**Calculated surface energy and mean nearest-neighbour distance for films that contain cobalt**

Here we have 16 films that contain cobalt, and the table gives their surface energy and mean nearest-neighbour distance as we calculate them with PET-OMat-S in UPET 0.3.1.

| crystal | crystal structure | film | surface energy (J/m²) | mean nearest-neighbour distance (Å) |
|---|---|---|---|---|
| CoNi3Pt2(100) | C2/m | 6.4 Å | 1.44 | 2.5305 |
| Ti2AlCo4Ag(100) | Cmmm | 12.1 Å | 2.11 | 2.4726 |
| CoCu2Ru(11-20) | P3m1 | 3.9 Å | 2.15 | 2.4312 |
| Fe2CoPd(110) | P4/mmm | 5.7 Å | 2.00 | 2.4692 |
| CoNiSiGe(001) | P2_1/m | 17.6 Å | 1.42 | 2.2954 |
| CoW2B2(100) | Immm | 4.7 Å | 3.99 | 2.0518 |
| TiFe3Co2(100) | Cmmm | 4.0 Å | 2.25 | 2.4099 |
| Th2CoN3(100) | Immm | 7.0 Å | 1.56 | 2.0910 |
| Fe2Co3Ni(110) | Pmm2 | 8.1 Å | 2.08 | 2.4390 |
| CoPdGe(100) | P4/nmm | 5.4 Å | 1.49 | 2.4150 |
| AlCoRu(001) | Cmcm | 6.4 Å | 1.73 | 2.4559 |
| FeCoNi(010) | Imm2 | 5.2 Å | 2.50 | 2.4295 |
| CoCuSiGe(010) | Pmc2_1 | 11.5 Å | 1.33 | 2.3380 |
| FeCo2Si6(10-10) | P-3m1 | 13.0 Å | 1.70 | 2.3000 |
| LiCoAs(001) | P4/nmm | 18.2 Å | 0.29 | 2.4596 |
| CoPt(110) | P4/mmm | 9.5 Å | 2.18 | 2.6082 |

If we scan the surface energy column, CoW2B2(100) comes out on top and LiCoAs(001) ends up at the bottom. We find no clear link between surface energy and mean nearest-neighbour distance across this table.